### The minimum direct gaps of crystals that contain aluminium

This table gives the minimum direct gaps of 9 crystals that contain aluminium. The figures were calculated, using LDA within GPAW. We take the structures as relaxed with rVV10, a separate method from the one behind the tabulated values. Unlike the other columns, the mean atomic mass is fixed by the formula and was not computed.

| crystal | mean atomic mass (u) | minimum direct gap (eV) |
|---|---|---|
| AlB3As2N2 (Pmm2) | 29.7 | 0.992 |
| Al2PN (P-6m2) | 24.7 | 1.035 |
| Al2B2AsN3 (Pmm2) | 24.1 | 1.201 |
| AlB2PN2 (Cm) | 17.9 | 1.426 |
| AlN (P-6m2) | 20.5 | 2.081 |
| AlB2N3 (R32) | 15.1 | 2.169 |
| AlN (wurtzite) | 20.5 | 3.979 |
| AlN (zinc blende) | 20.5 | 3.993 |
| AlCl3 (R-3) | 33.3 | 5.000 |

The mean atomic mass and the minimum direct gap show no obvious connection across these crystals. Of the crystals listed, AlCl3 has the largest minimum direct gap (5.000 eV) and AlB3As2N2 the smallest (0.992 eV). The mean minimum direct gap is 1.447 eV among the 4 crystals that contain boron and 3.218 eV among those that do not. Calculations of this kind do not show whether all of these crystals can actually be made, and some of them exist only on paper.